Calculated band gap and effective hole mass for crystals that contain lithium

For 13 crystals that contain lithium I calculated the band gap and effective hole mass with r2SCAN, using VASP. The results are in the table. I did not relax the structures with the method used for these numbers. They were relaxed with PBEsol first.

```
crystal        structure  band gap (eV)  hole mass (mₑ)
KLiTa2O6              C2           4.75           1.641
Li5BiO             F-43m           0.66           0.203
LiScO2          P4_12_12           4.87           4.775
Li4Si2PN3           Amm2           0.87           0.899
LiSbSO               R3m           1.71           0.681
Li4TaV2BiO12          R3           1.67           1.757
LiScZr2O6           C2/m           3.97           1.433
Li5AsO             F-43m           0.98           0.345
Li4SiGeO6             Cm           4.90           2.589
Li8HfO6              R-3           6.11           1.299
Na5Li3Te4          P-43m           3.04           0.668
Li5SbO             F-43m           1.37           0.340
Sr6Li2SbAsO12        R-3           3.77           2.112
```

On the whole, the effective hole mass is larger where the band gap is larger. I note Li8HfO6 against Sr6Li2SbAsO12 as an exception: the band gap is 6.11 eV vs. 3.77 eV, so the band gap of Li8HfO6 is larger, while its effective hole mass, 1.299 mₑ, is smaller than the 2.112 mₑ I get for Sr6Li2SbAsO12. For LiScO2 I get a band gap of 4.87 eV and for Li4SiGeO6 one of 4.90 eV, so nearly the same. Their effective hole masses, 4.775 mₑ and 2.589 mₑ, are clearly apart. Whether every crystal here can actually be made is not something these calculations show. Some are only known on paper.